Calculated band gaps of crystals with the cubic perovskite structure

I run LDA calculations in Quantum ESPRESSO for 9 crystals with the cubic perovskite structure, and the table shows the resulting band gaps. I relaxed the crystal structures beforehand with PBE, a different method from the one behind these values. The column with the mean atomic mass needs no calculation beyond the formula.

```
crystal  mean atomic mass (u)  band gap (eV)
LaFeO3                   48.6            0.0
LaMnO3                   48.4            0.0
BaTiO3                   46.6            1.7
SrTiO3                   36.7            1.8
PbZrO3                   69.3            2.2
LaScO3                   46.4            2.8
YAlO3                    32.8            2.8
BaZrO3                   55.3            3.1
LaAlO3                   42.8            3.4
```

Between the mean atomic mass and the band gap, this table shows no clear relation.